Results for crystals that contain germanium, band gap and effective hole mass

All 9 crystals that contain germanium in the table were run through VASP 6.6.1 with r2SCAN-L to obtain their band gap and effective hole mass.

| crystal | structure | band gap (eV) | hole mass (mₑ) |
|---|---|---|---|
| MgZnGe2As4 | I-4 | 0.59 | 0.12 |
| In2Ge2O7 | C2/m | 2.24 | 1.32 |
| SiGeSn2O8 | I-4m2 | 1.96 | 2.86 |
| GeS2 | P4_12_12 | 1.92 | 0.91 |
| GeSe2 | P4_12_12 | 1.20 | 0.70 |
| GeTe2 | P4_12_12 | 0.54 | 0.42 |
| Ti2SiGeO8 | I-4m2 | 2.74 | 2.10 |
| ZrPtGe | half-Heusler | 1.20 | 0.37 |
| MgGeAsP | I2_12_12_1 | 1.49 | 0.26 |

As a rule, though with exceptions, the band gap is larger in crystals whose effective hole mass is larger. An exception is GeTe2 against MgGeAsP. Its effective hole mass is larger (0.42 mₑ against 0.26 mₑ), yet its band gap is smaller (0.54 eV against 1.49 eV). Among the 3 crystals that contain oxygen, the mean band gap comes to 2.31 eV, while the others have a mean of 1.16 eV.